## Density of states near the Fermi level and defect formation energy of point defects in crystals that contain magnesium

Using the unnamed code, I obtained the density of states near the Fermi level and defect formation energy of 9 point defects in crystals that contain magnesium at the PBEsol level. These calculated values are listed in the table.

| crystal | crystal structure | defect | DOS within 0.4 eV of the Fermi level (states/eV per atom) | defect formation energy (eV) |
|---|---|---|---|---|
| MgTiCo6C2 | P4/mmm | Ti-on-Mg antisite, cell of 40 atoms | 0.610 | −0.832 |
| MgSc | CsCl type | Sc-on-Mg antisite, cell of 32 atoms | 1.235 | 0.600 |
| Li7Mg | P-6m2 | Li vacancy (site 3 of 3), cell of 47 atoms | 0.457 | 0.739 |
| LiMg14Zr | Amm2 | Mg vacancy (site 1 of 7), cell of 31 atoms | 0.496 | 0.833 |
| Li4MgHg2Ge | R3m | Li vacancy (next to 3 Ge, 4 Hg, 4 Li and 3 Mg), cell of 31 atoms | 0.267 | 1.021 |
| Mg4Ag3Au | Im-3m | Mg-on-Au antisite, cell of 64 atoms | 0.282 | 1.140 |
| CaMg14Nb | P-6m2 | Mg interstitial, cell of 49 atoms | 0.574 | 1.440 |
| Mg2Ga3Ru | R-3m | Ga-on-Ru antisite, cell of 24 atoms | 0.345 | 1.876 |
| CaMgSi2Ge2 | R3m | C interstitial, cell of 25 atoms | 0.183 | 1.894 |

On the whole, the density of states near the Fermi level falls as the defect formation energy rises: where the defect formation energy is higher, the density of states near the Fermi level is mostly lower. I find a departure from this tendency in the Mg interstitial in CaMg14Nb and the Li vacancy in Li7Mg. The defect formation energy is 1.440 eV for the Mg interstitial in CaMg14Nb and 0.739 eV for the Li vacancy in Li7Mg, so it is higher for the Mg interstitial in CaMg14Nb, yet the density of states near the Fermi level of the Mg interstitial in CaMg14Nb, 0.574 states/eV per atom, is higher than the 0.457 states/eV per atom of the Li vacancy in Li7Mg. The defect formation energy ranges from −0.832 eV for the Ti-on-Mg antisite in MgTiCo6C2 to 1.894 eV for the C interstitial in CaMgSi2Ge2.